### The volumes per atom of crystals that contain iridium, calculated

For 10 crystals that contain iridium, the table shows volumes per atom. These are results of r2SCAN calculations run in VASP 6.6.1. Mean atomic mass is taken from the formula rather than calculated.

| crystal | structure | volume per atom (Å³) | mean atomic mass (u) |
|---|---|---|---|
| PtIr7 | Cmmm | 14.41 | 193 |
| HfIr | CsCl type | 17.39 | 185 |
| AuIrTe2 | R-3m | 27.19 | 161 |
| RhIr | Pmmm | 14.03 | 148 |
| NbIr | Pmma | 15.97 | 143 |
| TiIr | Pmma | 15.07 | 120 |
| Al2PtIr | R-3m | 13.97 | 110 |
| IrSi | Pnma | 14.17 | 110 |
| Ir3RuO8 | C2/m | 10.67 | 67 |
| CoIrSi4 | R-3m | 13.86 | 61 |

AuIrTe2 has the largest volume per atom in the table, at 27.19 Å³, and Ir3RuO8 the smallest, at 10.67 Å³. The volume per atom and the mean atomic mass broadly rise together in this table.

AuIrTe2 goes against this. Its volume per atom is larger than that of PtIr7 (27.19 Å³ against 14.41 Å³), yet its mean atomic mass is lower (161 u against 193 u). PtIr7 (14.41 Å³) and IrSi (14.17 Å³) are close in volume per atom, yet their mean atomic mass values, 193 u and 110 u, differ clearly.